## Computed maximum zone-centre phonon frequency without LO shift, volume per atom, formation energy and longitudinal speed of sound of crystals that contain tin

For 7 crystals that contain tin, maximum zone-centre phonon frequency without LO shift, volume per atom, formation energy and longitudinal speed of sound were calculated with MACE-MPA-0 in MACE. The table sums up what came out. Whether all of these crystals can be made is not something these calculations reveal, and some of them have only been described on paper.

```json
[
  {"crystal": "SnSiO4 (Pnc2)", "max. phonon at Γ, no LO shift (cm⁻¹)": 788.8, "volume per atom (Å³)": 10.17, "formation energy (eV/atom)": -2.1652, "longitudinal speed of sound (km/s)": 6.06},
  {"crystal": "ZrHfSn2O8 (P2)", "max. phonon at Γ, no LO shift (cm⁻¹)": 713.5, "volume per atom (Å³)": 12.49, "formation energy (eV/atom)": -2.6774, "longitudinal speed of sound (km/s)": 5.93},
  {"crystal": "Mg4HfSnO8 (C2/m)", "max. phonon at Γ, no LO shift (cm⁻¹)": 644.4, "volume per atom (Å³)": 12.01, "formation energy (eV/atom)": -2.7851, "longitudinal speed of sound (km/s)": 6.65},
  {"crystal": "TiSnO3 (cubic perovskite)", "max. phonon at Γ, no LO shift (cm⁻¹)": 463.9, "volume per atom (Å³)": 12.27, "formation energy (eV/atom)": -2.3369, "longitudinal speed of sound (km/s)": 7.08},
  {"crystal": "YVNi2Sn2 (R3m)", "max. phonon at Γ, no LO shift (cm⁻¹)": 244.0, "volume per atom (Å³)": 19.48, "formation energy (eV/atom)": -0.3279, "longitudinal speed of sound (km/s)": 4.46},
  {"crystal": "Sn4Pb2Se3S3 (P2/m)", "max. phonon at Γ, no LO shift (cm⁻¹)": 202.8, "volume per atom (Å³)": 27.29, "formation energy (eV/atom)": -0.4567, "longitudinal speed of sound (km/s)": 3.55},
  {"crystal": "NiCu5Sn2 (Pmm2)", "max. phonon at Γ, no LO shift (cm⁻¹)": 202.1, "volume per atom (Å³)": 14.11, "formation energy (eV/atom)": -0.0271, "longitudinal speed of sound (km/s)": 4.33}
]
```

- The longitudinal speed of sound is highest for TiSnO3, at 7.08 km/s, and lowest for Sn4Pb2Se3S3, at 3.55 km/s.
- In most cases a higher longitudinal speed of sound goes along with a smaller volume per atom.
- The trend breaks for TiSnO3 and SnSiO4. With 7.08 km/s against 6.06 km/s, the longitudinal speed of sound of TiSnO3 is higher, while its volume per atom of 12.27 Å³ is larger than the 10.17 Å³ of SnSiO4.
- Crystals that contain oxygen (4 of them) average 6.43 km/s in longitudinal speed of sound, compared with 4.11 km/s for the remainder.